### Work function and density of states near the Fermi level of films with (0001) faces

The following table gives calculated values of work function and density of states near the Fermi level for 8 films with (0001) faces. All calculations used r2SCAN and were run in VASP. The crystal structures were relaxed beforehand with PBE.

| crystal | crystal structure | film | work function (eV) | DOS within 0.2 eV of the Fermi level (states/eV per atom) |
|---|---|---|---|---|
| Ti2O3(0001) | R-3c | 4.7 Å | 3.170 | 0.666 |
| WMo3(0001) | R-3m | 5.5 Å | 4.073 | 0.965 |
| Al3Pd2(0001) | P-3m1 | 10.4 Å | 4.102 | 0.201 |
| Mn3Sn(0001) | P6_3/mmc | 4.3 Å | 4.216 | 0.795 |
| NbGe2(0001) | P6_222 | 11.4 Å | 4.310 | 0.728 |
| Ti(0001) | – | 14 Å, Ti at the surface | 4.545 | 1.364 |
| Ru3Re(0001) | P6_3/mmc | 8.7 Å | 4.955 | 1.163 |
| Pd2Rh(0001) | CdI2 type | 13.5 Å | 5.057 | 2.004 |

At one end of the work function range stands Pd2Rh(0001) with 5.057 eV. At the other end stands Ti2O3(0001) with 3.170 eV. The density of states near the Fermi level and the work function tend to rise together: where the density of states near the Fermi level is higher, the work function is usually larger too. The trend does not hold for every pair. WMo3(0001) has the higher density of states near the Fermi level (0.965 states/eV per atom against 0.728 states/eV per atom), yet its work function is smaller than that of NbGe2(0001) (4.073 eV against 4.310 eV).